Elastic constant C12 and maximum zone-centre phonon frequency without LO shift of crystals of space group R-3m

The table lists the elastic constant C12 and maximum zone-centre phonon frequency without LO shift of 11 crystals of space group R-3m. All values were calculated with MACE-MPA-0 in MACE 0.3.16.

```json
[
  {"crystal": "AgSnBi", "C12 (GPa)": 26, "max. phonon at Γ, no LO shift (cm⁻¹)": 139.8},
  {"crystal": "Hg2BiBr", "C12 (GPa)": 35, "max. phonon at Γ, no LO shift (cm⁻¹)": 63.7},
  {"crystal": "InAuS2", "C12 (GPa)": 40, "max. phonon at Γ, no LO shift (cm⁻¹)": 384.0},
  {"crystal": "BaMgS2", "C12 (GPa)": 47, "max. phonon at Γ, no LO shift (cm⁻¹)": 258.4},
  {"crystal": "KAsO2", "C12 (GPa)": 55, "max. phonon at Γ, no LO shift (cm⁻¹)": 366.9},
  {"crystal": "AuAsO2", "C12 (GPa)": 60, "max. phonon at Γ, no LO shift (cm⁻¹)": 479.7},
  {"crystal": "Zr2V3Mn", "C12 (GPa)": 99, "max. phonon at Γ, no LO shift (cm⁻¹)": 199.9},
  {"crystal": "TaNiSi4", "C12 (GPa)": 105, "max. phonon at Γ, no LO shift (cm⁻¹)": 380.8},
  {"crystal": "AlGa2In2N5", "C12 (GPa)": 142, "max. phonon at Γ, no LO shift (cm⁻¹)": 642.7},
  {"crystal": "HfCrC2", "C12 (GPa)": 143, "max. phonon at Γ, no LO shift (cm⁻¹)": 656.6},
  {"crystal": "TaNb3C2N2", "C12 (GPa)": 253, "max. phonon at Γ, no LO shift (cm⁻¹)": 599.5}
]
```

A trend links the two properties. When the elastic constant C12 is higher, the maximum zone-centre phonon frequency without LO shift is usually higher as well. Compare Zr2V3Mn with InAuS2. The elastic constant C12 of Zr2V3Mn is higher, at 99 GPa against 40 GPa. But its maximum zone-centre phonon frequency without LO shift is lower, at 199.9 cm⁻¹ against 384.0 cm⁻¹. TaNiSi4 and AuAsO2 form another counterexample. The elastic constant C12 of TaNiSi4 is higher (105 GPa against 60 GPa), while its maximum zone-centre phonon frequency without LO shift is lower (380.8 cm⁻¹ against 479.7 cm⁻¹). The elastic constant C12 is highest for TaNb3C2N2, at 253 GPa, and lowest for AgSnBi, at 26 GPa.